Below are calculated values for 10 crystals that contain germanium. The table gives the shear modulus and elastic constant C33, computed with PET-OMat-S+D3(BJ) in UPET 0.3.1.

```
crystal,shear modulus (GPa),C33 (GPa)
Si3Ge3N8 (R-3m),208,631
MgGeN2 (R-3m),155,435
Ru4SiGe3 (R3),84,349
ZnGeN2 (R3m),79,302
MgGeN2 (P3m1),73,299
Ge3Sn3N8 (P-6),51,268
Ti3Pt3SiGe2 (I-4m2),62,220
MgCdGe2P4 (I-4),34,89
Ge3SeS5 (P3m1),20,41
GeO2 (P4_12_12),22,39
```

At the top of the range in shear modulus is Si3Ge3N8, with 208 GPa. At the bottom is Ge3SeS5, with 20 GPa. In general, a higher shear modulus goes with a higher elastic constant C33.

Ti3Pt3SiGe2 and Ge3Sn3N8 break the tendency. With 62 GPa, Ti3Pt3SiGe2 has a higher shear modulus than Ge3Sn3N8, which has 51 GPa. Yet the elastic constant C33 of Ti3Pt3SiGe2, 220 GPa, is lower than that of Ge3Sn3N8, 268 GPa. The mean shear modulus is 113 GPa for the 5 crystals that contain nitrogen, and 44 GPa for the others.